## Calculated band gap, formation energy, mean nearest-neighbour distance and density for crystals that contain hydrogen

For 10 crystals that contain hydrogen, band gap, formation energy, mean nearest-neighbour distance and density were calculated with PBE+D4 in CP2K. The table sums up what came out.

<table>
<tr><th>crystal</th><th>structure</th><th>band gap (eV)</th><th>formation energy (eV/atom)</th><th>mean nearest-neighbour distance (Å)</th><th>density (g/cm³)</th></tr>
<tr><td>LaH2</td><td>fluorite</td><td>0.000</td><td>-0.7430</td><td>2.415</td><td>5.393</td></tr>
<tr><td>LaH2</td><td>rutile</td><td>0.000</td><td>-0.4885</td><td>2.280</td><td>4.905</td></tr>
<tr><td>LiAgH3</td><td>R3c</td><td>0.000</td><td>0.0155</td><td>1.897</td><td>4.217</td></tr>
<tr><td>Sr2HN</td><td>R-3m</td><td>1.788</td><td>-0.7092</td><td>2.641</td><td>4.039</td></tr>
<tr><td>CaAg2H2Cl2</td><td>P4/mmm</td><td>0.000</td><td>-0.3838</td><td>2.328</td><td>3.770</td></tr>
<tr><td>AgPH2O2</td><td>C2/m</td><td>2.146</td><td>-0.7434</td><td>1.615</td><td>3.584</td></tr>
<tr><td>CuPH2O2</td><td>C2/m</td><td>1.016</td><td>-0.7007</td><td>1.574</td><td>3.080</td></tr>
<tr><td>Cs2CaH2Cl2</td><td>P4/mmm</td><td>3.812</td><td>-1.3565</td><td>2.781</td><td>2.771</td></tr>
<tr><td>Rb2CaH2Cl2</td><td>P4/mmm</td><td>3.765</td><td>-1.3396</td><td>2.703</td><td>2.254</td></tr>
<tr><td>LiH</td><td>rock salt</td><td>3.138</td><td>-0.4858</td><td>1.995</td><td>0.831</td></tr>
</table>

In most cases a larger band gap goes along with a lower density. Compare Cs2CaH2Cl2 with LiH: Cs2CaH2Cl2 has the larger band gap, 3.812 eV against 3.138 eV, and still its density is higher, 2.771 g/cm³ against 0.831 g/cm³. Averaged over the 3 crystals that contain calcium, the band gap is 2.526 eV. The others average 1.155 eV. One thing to remember: calculated with PBE+D4, band gaps are usually smaller than measured.